Mean nearest-neighbour distance, formation energy and band gap of crystals that contain lithium

We report here the mean nearest-neighbour distance, formation energy and band gap of 12 crystals that contain lithium, each calculated with PBE in VASP.

```
crystal,mean nearest-neighbour distance (Å),formation energy (eV/atom),band gap (eV)
Li2ICl (R-3m),2.76,-1.52,3.39
LiInO2 (P4/mmm),2.03,-1.35,0.00
Na7LiO4 (P-43m),2.36,-1.26,2.08
LiNbN2 (R-3m),2.15,-0.96,0.92
Li2ScTaTe4 (P2/m),2.87,-0.79,0.00
Li6LaYBi4 (P2/m),2.90,-0.72,0.00
LiOsSi2O6 (Fm-3m),2.05,-0.66,0.00
Li2PtH4 (I4/mmm),1.82,-0.42,1.89
K2LiP (Cmcm),2.88,-0.39,0.89
Li2SnPb (P4/mmm),3.04,-0.31,0.00
Li4Mg3Hg (Im-3m),2.92,-0.15,0.00
LiO2 (Fd-3m),1.98,0.34,0.00
```

Within this set, the mean nearest-neighbour distance shows no evident dependence on the band gap. Of all entries, Li2SnPb has the largest mean nearest-neighbour distance (3.04 Å) and Li2PtH4 the smallest (1.82 Å).